### Table of volume per atom and elastic constant C12 for crystals that contain aluminium

The following table holds the volume per atom and elastic constant C12 of 13 crystals that contain aluminium. The values come from calculations in UPET with PET-OMAD-S.

| crystal | structure | volume per atom (Å³) | C12 (GPa) |
|---|---|---|---|
| Al2W3Mo3 | R32 | 15.0 | 144 |
| LiAl2Hg2 | P4/nmm | 20.9 | 115 |
| AlCuRu | half-Heusler | 14.7 | 152 |
| Al2NiRh | P4/mmm | 12.5 | 120 |
| Al3Ga2AsP4 | R3m | 20.8 | 50 |
| AlGaIn4Sb6 | P3m1 | 32.6 | 32 |
| Al5Ag3 | P4/mmm | 16.2 | 75 |
| AlGa3Sb4 | P-4m2 | 28.7 | 19 |
| Al2CdTe4 | P-42m | 31.7 | 33 |
| NbAl2Ru | I-4m2 | 15.0 | 124 |
| NbAl2Ru3 | P-3m1 | 13.9 | 140 |
| Al2Se3 | R-3c | 20.4 | 56 |
| V2AlRe | Heusler | 13.6 | 198 |

In most cases, a larger volume per atom goes with a lower elastic constant C12. Al2W3Mo3 and Al2NiRh depart from this tendency. The volume per atom of Al2W3Mo3 is larger (15.0 Å³ against 12.5 Å³), but its elastic constant C12 is higher (144 GPa against 120 GPa).

In the table, the elastic constant C12 of V2AlRe (198 GPa) is the highest, and that of AlGa3Sb4 (19 GPa) the lowest. A mean elastic constant C12 of 34 GPa is found for the 3 crystals that contain gallium, compared with 116 GPa for the rest.